Table: surface energy and mean nearest-neighbour distance for films with (110) faces that contain chlorine

The table lists surface energy and mean nearest-neighbour distance for 8 films with (110) faces that contain chlorine, calculated with MACE-MPA-0 in MACE.

| crystal | crystal structure | film | surface energy (J/m²) | mean nearest-neighbour distance (Å) |
|---|---|---|---|---|
| CsKSnCl6(110) | F-43m | 14.9 Å | 0.07 | 2.70 |
| Cs4TlCl5(110) | I4 | 15.1 Å | 0.21 | 3.31 |
| K6BrCl5(110) | P2/m | 3.9 Å | 0.32 | 2.91 |
| ThCl4(110) | I4_1/amd | 17.9 Å | 0.16 | 2.72 |
| NaCl(110) | rock salt | 21.8 Å | 0.36 | 2.82 |
| Li2BrCl(110) | P4/mmm | 21.4 Å | 0.12 | 2.59 |
| Cs2PbCl6(110) | Fm-3m | 3.8 Å | 0.09 | 2.81 |
| Li3ICl2(110) | I4/mmm | 13.7 Å | 0.04 | 2.54 |

At the top in surface energy stands NaCl(110) with 0.36 J/m², at the bottom Li3ICl2(110) with 0.04 J/m². A larger mean nearest-neighbour distance mostly goes with a higher surface energy.

Exceptions exist, among them Cs4TlCl5(110) and NaCl(110). The mean nearest-neighbour distance of Cs4TlCl5(110) is larger (3.31 Å versus 2.82 Å), while its surface energy is lower (0.21 J/m² versus 0.36 J/m²). With almost equal mean nearest-neighbour distances (2.82 Å and 2.81 Å), NaCl(110) and Cs2PbCl6(110) still differ clearly in surface energy: 0.36 J/m² against 0.09 J/m².